# Table of elastic constant C11 and Young's modulus for crystals that contain scandium

Each row of the table is one of 14 crystals that contain scandium. The columns give the elastic constant C11 and Young's modulus. All entries were obtained with PET-OMAD-S in UPET.

```
crystal              C11 (GPa)  Young's modulus (GPa)
YSc3InN5 (I4mm)          363.1                    314
Sc3InN4 (I4/mmm)         357.0                    325
ScInO3 (P6_3/mmc)        260.8                    164
ScAs (rock salt)         205.3                    129
ScRh (CsCl type)         193.7                    135
Sc6AlB2Sb (P4/mmm)       193.0                    158
ScTi6V (P-6m2)           170.0                    123
ScSb (rock salt)         166.9                     93
ScS (NiAs type)          142.7                    139
Sc2Ge (P6_3/mmc)         135.7                    110
ScAlBi2 (R-3m)            79.9                     58
CsScSe2 (R-3m)            71.9                     64
CsLuScAsC (P4mm)          67.7                     27
Cs2ScCuBr6 (P4/mmm)       58.2                     30
```

Sc3InN4 has the highest Young's modulus of the table, 325 GPa. CsLuScAsC has the lowest, 27 GPa. The table shows a tendency. A higher Young's modulus usually comes with a higher elastic constant C11.

Sc6AlB2Sb and ScAs go against this tendency. Sc6AlB2Sb has the higher Young's modulus, 158 GPa against 129 GPa. Yet its elastic constant C11 is lower, 193.0 GPa against 205.3 GPa. A further counterexample is ScS compared with ScTi6V. The Young's modulus of ScS is 139 GPa. The Young's modulus of ScTi6V is 123 GPa. Even so, the elastic constant C11 of ScS is lower: 142.7 GPa for ScS against 170.0 GPa for ScTi6V. Split the table into the 3 crystals that contain indium and the others. The mean Young's modulus is 268 GPa in the first group. It is 97 GPa in the second.